# Exercise: shear modulus, effective electron mass and elastic constant C11 for crystals that contain oxygen

The table lists the shear modulus, effective electron mass and elastic constant C11 of 6 crystals that contain oxygen. All values were calculated with r2SCAN in the unnamed code.

\begin{tabular}{lrrrr}
\hline
crystal & structure & shear modulus (GPa) & electron mass (mₑ) & C11 (GPa) \\
\hline
TaAgO3 & cubic perovskite & 102 & 0.4 & 463.51 \\
KTaO3 & cubic perovskite & 135 & 0.4 & 462.12 \\
SrTiO3 & R3m & 75 & 0.7 & 309.81 \\
BaSiO3 & cubic perovskite & 138 & 0.3 & 289.84 \\
Cd2BiSbO6 & R3 & 43 & 0.7 & 227.22 \\
CdSbO3 & R3 & 14 & 1.0 & 182.58 \\
\hline
\end{tabular}

Of all the crystals, CdSbO3 has the largest effective electron mass. It is 1.0 mₑ. At the other end stands BaSiO3, with 0.3 mₑ. Crystals with a higher shear modulus mostly have a smaller effective electron mass.